Maximum zone-centre phonon frequency without LO shift and density of states near the Fermi level of crystals of two elements

The table below lists the maximum zone-centre phonon frequency without LO shift and density of states near the Fermi level of 16 crystals of two elements, all calculated with r2SCAN in the unnamed plane-wave code.

| crystal | structure | max. phonon at Γ, no LO shift (cm⁻¹) | DOS within 0.2 eV of the Fermi level (states/eV per atom) |
|---|---|---|---|
| NiPt3 | Cu3Au type | 204 | 1.33 |
| Nb3Ag | Cu3Au type | 220 | 1.28 |
| ZrCu2 | Cmcm | 205 | 0.90 |
| IrS2 | rutile | 485 | 0.84 |
| YSn3 | Fm-3m | 100 | 0.67 |
| LaGa2 | I4_1/amd | 236 | 0.60 |
| ScAl2 | cubic Laves | 474 | 0.56 |
| NbO2 | P4_2/mnm | 649 | 0.47 |
| NbMo3 | P2/m | 260 | 0.47 |
| MoAs | P6_3/mmc | 309 | 0.45 |
| PaIr3 | Cu3Au type | 166 | 0.44 |
| In2Ag | I4/mcm | 162 | 0.38 |
| WAs2 | C2/m | 292 | 0.36 |
| MoC | P6_3/mmc | 699 | 0.33 |
| ZnGa | P4/mmm | 120 | 0.32 |
| GaBi | zinc blende | 183 | 0.06 |

For this set of crystals, the maximum zone-centre phonon frequency without LO shift neither rises nor falls in any recognisable way with the density of states near the Fermi level. The density of states near the Fermi level is highest for NiPt3, at 1.33 states/eV per atom, and lowest for GaBi, at 0.06 states/eV per atom.